## Crystals of space group P3_121 compared by lattice parameter a and band gap

We calculate the lattice parameter a and band gap of 7 crystals of space group P3_121. We use LDA and run the calculations in GPAW 26.7.0. The table below shows the results. The formula fixes the mean atomic mass. The calculations do not produce it.

| crystal | mean atomic mass (u) | a (Å) | band gap (eV) |
|---|---|---|---|
| Al2O3 | 20.4 | 5.009 | 3.61 |
| TiO2 | 26.6 | 5.659 | 3.48 |
| GeO2 | 34.9 | 4.877 | 3.29 |
| Ga2O3 | 37.5 | 5.130 | 1.34 |
| HgTe | 164.1 | 4.436 | 0.35 |
| Se | 79.0 | 3.928 | 0.20 |
| Te | 127.6 | 4.255 | 0.00 |

At the top of the lattice parameter a scale stands TiO2, with 5.659 Å. At the bottom stands Se, with 3.928 Å. The table shows a trend. The band gap is usually larger in crystals whose lattice parameter a is larger. An exception is TiO2 against Al2O3. Its lattice parameter a is larger (5.659 Å against 5.009 Å), yet its band gap is smaller (3.48 eV against 3.61 eV). The mean lattice parameter a is 5.169 Å for the 4 crystals that contain oxygen and 4.206 Å for all others.